The table lists the phonon-limited resistivity at 300 K and bulk modulus of 7 crystals of space group P-3m1 that contain carbon, calculated with r2SCAN in the unnamed code.

```
crystal,resistivity from phonons at 300 K (μΩ cm),bulk modulus (GPa)
Zr2PC,112.2,171.04
Hf2TiC3,14.2,247.05
HfTi2C3,13.4,252.70
TiNb2C3,22.9,293.98
TaVC2,30.9,295.34
HfTa2C3,20.9,307.45
VWC2,31.1,337.24
```

The data give no clear connection between bulk modulus and phonon-limited resistivity at 300 K.